Formation energy and maximum atomic spin moment across crystals that contain niobium

For 6 crystals that contain niobium I calculated the formation energy and maximum atomic spin moment with LDA, using VASP 6.6.1, and collected the results in the table below. The mean atomic mass is listed for reference. It is fixed by the composition, not computed.

```
crystal          mean atomic mass (u)  formation energy (eV/atom)  max. spin moment of an atom (μB)
NbVO4 (P-6m2)                    34.6                       -2.40                             0.120
Nb2VWO8 (P2/m)                   45.7                       -2.74                             1.186
TaNbVWO8 (Pm)                    53.1                       -2.75                             1.268
TiTaNbVO8 (Cm)                   41.7                       -3.04                             1.682
LiNbMnO4 (Imma)                  31.3                       -2.41                             3.341
LiNbFeO4 (Imma)                  31.4                       -2.32                             3.496
```

The highest formation energy in the table belongs to LiNbFeO4 (-2.32 eV/atom). The lowest belongs to TiTaNbVO8 (-3.04 eV/atom). On the whole, mean atomic mass and formation energy move in opposite directions here. Where the mean atomic mass is higher, the formation energy is usually lower. For NbVO4 and LiNbMnO4, the mean atomic mass is 34.6 u and 31.3 u, and the formation energy is -2.40 eV/atom and -2.41 eV/atom. Here the crystal with the higher mean atomic mass has the higher formation energy, against the tendency.